Using the unnamed code at the r2SCAN level, I obtained the band gap, density and volume per atom of 14 crystals of three elements, as listed below. I did not calculate the mean atomic mass. It is fixed by the chemical formula alone.

| crystal | structure | band gap (eV) | density (g/cm³) | volume per atom (Å³) | mean atomic mass (u) |
|---|---|---|---|---|---|
| Sr3SbN | Pm-3m | 0.6 | 4.7 | 27.9 | 79.7 |
| La2In8Rh | P4/mmm | 0.0 | 7.8 | 25.2 | 118.1 |
| GaIn3P4 | P-43m | 1.2 | 4.6 | 24.3 | 67.3 |
| YCuSe3 | cubic perovskite | 0.0 | 5.9 | 21.9 | 77.9 |
| ZnGeP2 | chalcopyrite | 1.4 | 4.2 | 19.9 | 50.0 |
| Ga4As3N | I-42m | 0.5 | 5.6 | 19.3 | 64.7 |
| LaPd3P | I-43m | 0.0 | 8.7 | 18.6 | 97.8 |
| Y3AlN4 | Pm | 2.2 | 4.6 | 15.7 | 43.7 |
| KVF3 | cubic perovskite | 1.6 | 3.5 | 14.1 | 29.4 |
| Y2AlN3 | I4/mmm | 0.9 | 5.2 | 13.0 | 41.1 |
| NaNbO3 | cubic perovskite | 2.1 | 4.4 | 12.3 | 32.8 |
| NaMgF3 | cubic perovskite | 7.1 | 2.9 | 11.8 | 20.9 |
| AlGa2N3 | P3m1 | 2.8 | 5.2 | 11.1 | 34.7 |
| H7N2F | Pca2_1 | 5.4 | 1.1 | 8.3 | 5.4 |

The mean band gap is 4.7 eV among the 3 crystals that contain fluorine and 1.1 eV among the others. The band gap and the mean atomic mass tend to move in opposite directions: where the band gap is larger, the mean atomic mass is mostly lower. Not every pair follows this. For ZnGeP2 the band gap is 1.4 eV and for Y2AlN3 it is 0.9 eV, so ZnGeP2 has the larger band gap, yet the mean atomic mass of ZnGeP2, 50.0 u, is higher than that of Y2AlN3, 41.1 u.